**Band gap and electron affinity across films that contain aluminium**

The table lists band gap and electron affinity for 11 films that contain aluminium. All values were calculated with TPSS in VASP. The structures were relaxed beforehand with PBEsol.

\begin{tabular}{lrrrr}
\hline
crystal & crystal structure & film & band gap (eV) & electron affinity (eV) \\
\hline
AlCoO3(0001) & R-3 & 17.1 Å & 1.00 & 5.165 \\
Al3AsP2(010) & Imm2 & 5.9 Å & 0.24 & 5.152 \\
GaAlP2(11-20) & P3m1 & 5.8 Å & 1.21 & 4.538 \\
Al3SbAs2(100) & Imm2 & 10.3 Å & 0.71 & 4.507 \\
Al4Sb3As(010) & Cm & 10.7 Å & 0.55 & 4.426 \\
AlGaO3(11-20) & R3m & 9.2 Å & 2.44 & 4.327 \\
Al3Ga2As3P2(100) & Imm2 & 7.9 Å & 1.13 & 4.199 \\
Al2GaAs3(100) & I-4m2 & 8.0 Å & 1.13 & 4.155 \\
AlGaIn3As5(11-20) & R3m & 4.2 Å & 1.70 & 3.538 \\
AlBN2(010) & Pmc2\_1 & 20.1 Å & 2.15 & 3.043 \\
AlN(10-10) & wurtzite & 5.4 Å & 2.72 & 2.950 \\
\hline
\end{tabular}

The electron affinity and the band gap tend to move in opposite directions. Crystals with a larger electron affinity mostly have a smaller band gap. Compare AlCoO3(0001) with Al4Sb3As(010). The electron affinity of AlCoO3(0001) is larger, at 5.165 eV against 4.426 eV. The band gap of AlCoO3(0001) is larger, at 1.00 eV against 0.55 eV. This breaks the trend.

AlGaO3(11-20) and Al2GaAs3(100) form another exception. AlGaO3(11-20) has the larger electron affinity, at 4.327 eV against 4.155 eV. Yet its band gap is larger, at 2.44 eV against 1.13 eV. The band gap spans from 0.24 eV for Al3AsP2(010) to 2.72 eV for AlN(10-10). Mean band gap: 0.91 eV for the 6 crystals that contain arsenic, 1.90 eV for all others.